LAMMPS 22 Jul 2025 calculations with EAM provided the minimum optical phonon frequency, mean nearest-neighbour distance and shear modulus of the 14 crystals of three elements in the table.

```
crystal            min. optical phonon at Γ (cm⁻¹)  mean nearest-neighbour distance (Å)  shear modulus (GPa)
Fe2Co2Ni (I4mm)                              165.0                                2.449                   54
Fe2Co3Ni3 (Pmmm)                             146.7                                2.507                   60
CoNi3Pd2 (Amm2)                              128.7                                2.528                   55
Zr2FeCu3 (R-3m)                              101.1                                2.594                   66
Fe3Ni8Pt (C2/m)                               88.8                                2.490                   67
Fe2CoNi (Pmmm)                                84.3                                2.509                   46
Fe2Co3Au3 (P-4m2)                             75.8                                2.622                   45
TiPdPt2 (P4mm)                                75.1                                2.762                   45
Ti3Al2Cu (P2/m)                               66.4                                2.781                   32
AlCu2Ag2 (R3m)                                50.2                                2.662                   32
AgAu2Pt (P-6m2)                               35.4                                2.817                   33
Fe2Co3Pt3 (R3m)                               34.5                                2.565                   57
Ti7Al4Cu3 (P4mm)                              34.1                                2.779                   27
Fe2Co5Pt3 (P3m1)                              33.9                                2.525                   55
```

The table shows a tendency for the shear modulus and the mean nearest-neighbour distance to vary in opposite directions. Zr2FeCu3 departs from this tendency: its shear modulus is higher than that of Fe2Co2Ni (66 GPa against 54 GPa), yet its mean nearest-neighbour distance is larger (2.594 Å against 2.449 Å).

In addition, Fe2Co3Pt3 has a higher shear modulus than Fe2CoNi (57 GPa and 46 GPa, respectively) but a larger mean nearest-neighbour distance (2.565 Å and 2.509 Å, respectively), which constitutes a further exception. AgAu2Pt has the largest mean nearest-neighbour distance in the table, 2.817 Å. The smallest value, 2.449 Å, belongs to Fe2Co2Ni.